# Calculated width of the top valence band and lattice parameter a of crystals with the rock-salt structure

The table lists width of the top valence band and lattice parameter a for 11 crystals with the rock-salt structure, calculated with PBEsol in the unnamed code.

\begin{tabular}{lrr}
\hline
crystal & top valence band width (eV) & a (Å) \\
\hline
PbTe & 2.86 & 6.442 \\
AgCl & 2.56 & 5.447 \\
MgS & 2.43 & 5.182 \\
MgO & 1.79 & 4.215 \\
BaO & 1.63 & 5.490 \\
LiCl & 1.20 & 5.064 \\
BaTe & 1.12 & 6.943 \\
LiF & 1.04 & 4.008 \\
NaI & 1.00 & 6.402 \\
NaF & 0.58 & 4.629 \\
KCl & 0.50 & 6.243 \\
\hline
\end{tabular}

The width of the top valence band ranges from 0.50 eV for KCl to 2.86 eV for PbTe. Within this set, lattice parameter a does not follow width of the top valence band in any clear way.